The table lists the density of states near the Fermi level and defect formation energy of 20 carbon vacancies, all calculated with PBE in CP2K.

```
crystal     crystal structure                                                     defect  DOS within 0.4 eV of the Fermi level (states/eV per atom)  defect formation energy (eV)
Si4GeC3                 P-43m                                C vacancy, cell of 31 atoms                                                       0.04                        −0.877
HfTa3WC5                  R3m                  C vacancy (site 4 of 5), cell of 29 atoms                                                       0.31                        −0.297
SiC                      Imm2                  C vacancy (site 3 of 3), cell of 29 atoms                                                       0.12                         0.136
TaNbC2                   R-3m                 C vacancy (next to 6 Nb), cell of 31 atoms                                                       0.34                         0.236
Ti2CN                  P4/mmm                                C vacancy, cell of 31 atoms                                                       0.33                         0.732
ZrHfAl4C5                 R3m                  C vacancy (site 1 of 5), cell of 32 atoms                                                       0.15                         0.778
ZrTaC2                   R-3m                                C vacancy, cell of 27 atoms                                                       0.27                         0.868
Nb4C3N                   Fmm2                  C vacancy (site 2 of 2), cell of 23 atoms                                                       0.59                         0.924
LaC2                   I4/mmm                                C vacancy, cell of 23 atoms                                                       0.29                         0.936
Ta3NbC4                P4/mmm                 C vacancy (next to 6 Ta), cell of 31 atoms                                                       0.34                         0.965
Hf2Ti3NbC6               C2/m  C vacancy (next to 2 Hf, 1 Nb and 3 Ti), cell of 23 atoms                                                       0.26                         1.118
ZrHf3C4                  R-3m        C vacancy (next to 3 Hf and 3 Zr), cell of 31 atoms                                                       0.19                         1.472
Zr2HfCN2                 Immm                                C vacancy, cell of 29 atoms                                                       0.28                         1.802
HfTaNb2C3                 R3m        C vacancy (next to 3 Hf and 3 Ta), cell of 27 atoms                                                       0.44                         1.898
TiAlWC                    R3m                                C vacancy, cell of 27 atoms                                                       0.62                         2.114
Ta4C3                     R3m                  C vacancy (site 1 of 3), cell of 27 atoms                                                       0.41                         2.191
TaWC                     P3m1                                C vacancy, cell of 26 atoms                                                       0.45                         2.195
TiMoC                    P3m1                                C vacancy, cell of 26 atoms                                                       0.68                         2.225
Ti2C                    Fd-3m                                C vacancy, cell of 23 atoms                                                       0.75                         3.077
Hf2InC               P6_3/mmc                                C vacancy, cell of 31 atoms                                                       0.34                         3.582
```

As the defect formation energy grows, the density of states near the Fermi level tends to grow with it, though not in every case. An exception appears between the C vacancy in ZrHf3C4 (defect formation energy 1.472 eV, density of states near the Fermi level 0.19 states/eV per atom) and the C vacancy in TaNbC2 (defect formation energy 0.236 eV, density of states near the Fermi level 0.34 states/eV per atom). The defect formation energy is higher for the C vacancy in ZrHf3C4, but its density of states near the Fermi level is lower. The C vacancy in Hf2Ti3NbC6 and the C vacancy in Ti2CN do not follow the tendency either. The C vacancy in Hf2Ti3NbC6 reaches the higher defect formation energy of the two (1.118 eV against 0.732 eV), yet its density of states near the Fermi level (0.26 states/eV per atom) is lower than that of the C vacancy in Ti2CN (0.33 states/eV per atom). The defect formation energy barely separates the C vacancy in Nb4C3N (0.924 eV) from the C vacancy in LaC2 (0.936 eV), while the density of states near the Fermi level does: 0.59 states/eV per atom against 0.29 states/eV per atom. Each defect is neutral, and its energy assumes atoms are exchanged with the pure elements.